Mean nearest-neighbour distance and lattice parameter c of crystals of the CdI2 type from calculation

Below are the calculated mean nearest-neighbour distance and lattice parameter c of 8 crystals of the CdI2 type. All values come from r2SCAN+rVV10 calculations in VASP 6.6.1.

```
crystal  mean nearest-neighbour distance (Å)  c (Å)
MoS2                                  2.4175   5.97
Ag2F                                  2.4525   5.72
RuSe2                                 2.4835   5.31
TaS2                                  2.4687   5.94
CuBr2                                 2.5622   5.99
PdS2                                  2.3947   4.81
GeI2                                  3.0030   6.91
PtRu2                                 2.6154   6.67
```

In general, the lattice parameter c is larger where the mean nearest-neighbour distance is larger. RuSe2 does not follow this tendency: its mean nearest-neighbour distance is larger than that of MoS2 (2.4835 Å compared with 2.4175 Å), yet its lattice parameter c is smaller (5.31 Å compared with 5.97 Å). GeI2 shows the largest mean nearest-neighbour distance in the table, 3.0030 Å, while PdS2 shows the smallest, 2.3947 Å.